For 11 crystals with the zinc-blende structure, the table reports the lattice parameters a. These are calculated values: VASP 6.6.1 was used with PBE throughout. The mean atomic mass needs no calculation. It is given by the formula of each crystal.

```
crystal	mean atomic mass (u)	a (Å)
RbHg	143.0	8.35
BaTe	132.5	7.86
InSb	118.3	6.64
InW	149.3	6.19
IrBi	200.6	6.14
PdGe	89.5	5.65
BiO	112.5	5.59
WSi	106.0	5.58
CuCl	49.5	5.43
WC	97.9	4.70
GaH	35.4	4.69
```

In most cases, a crystal whose mean atomic mass is higher also has a lattice parameter a that is larger, although there are exceptions. IrBi and BaTe go against this tendency. The mean atomic mass of IrBi (200.6 u) is higher than that of BaTe (132.5 u), yet its lattice parameter a (6.14 Å) is smaller than the lattice parameter a of BaTe (7.86 Å). RbHg has the largest lattice parameter a in this set, 8.35 Å, while GaH has the smallest, 4.69 Å.